Computed band gap and surface energy of films with (010) faces that contain bismuth

The table lists 10 films with (010) faces that contain bismuth. For each, it gives the band gap and surface energy. The values were calculated with PBEsol in Quantum ESPRESSO 7.5.

| crystal | crystal structure | film | band gap (eV) | surface energy (J/m²) |
|---|---|---|---|---|
| BiF3(010) | Pnma | 7.2 Å | 4.47 | 0.37 |
| Bi2O3(010) | P2_1/c | 16.2 Å | 2.04 | 0.38 |
| AgBiO2(010) | C2/m | 7.1 Å | 1.74 | 0.29 |
| NaBiS2(010) | Fdd2 | 8.7 Å | 0.89 | 0.33 |
| AuBiO3(010) | Ama2 | 13.2 Å | 0.81 | 0.60 |
| Zr2GaBi(010) | Amm2 | 7.8 Å | 0.00 | 1.61 |
| AlInBi2(010) | Amm2 | 12.1 Å | 0.00 | 0.39 |
| RhPbBi(010) | Ima2 | 13.4 Å | 0.00 | 0.57 |
| LiBi2(010) | Cmcm | 22.9 Å | 0.00 | 0.53 |
| BaSrBi(010) | Imm2 | 10.4 Å | 0.00 | 0.44 |

The highest surface energy belonged to Zr2GaBi(010). It came to 1.61 J/m². The lowest belonged to AgBiO2(010), at 0.29 J/m². A higher surface energy generally went with a smaller band gap. This was a tendency, not a strict rule. The tendency failed for AuBiO3(010) and AlInBi2(010). AuBiO3(010) had a higher surface energy (0.60 J/m² against 0.39 J/m²). But its band gap of 0.81 eV was larger than the 0.00 eV of AlInBi2(010). Likewise, BiF3(010) did not follow the pattern when set against AgBiO2(010). Its surface energy was higher: 0.37 J/m² compared with 0.29 J/m². Its band gap was nevertheless larger: 4.47 eV compared with 1.74 eV.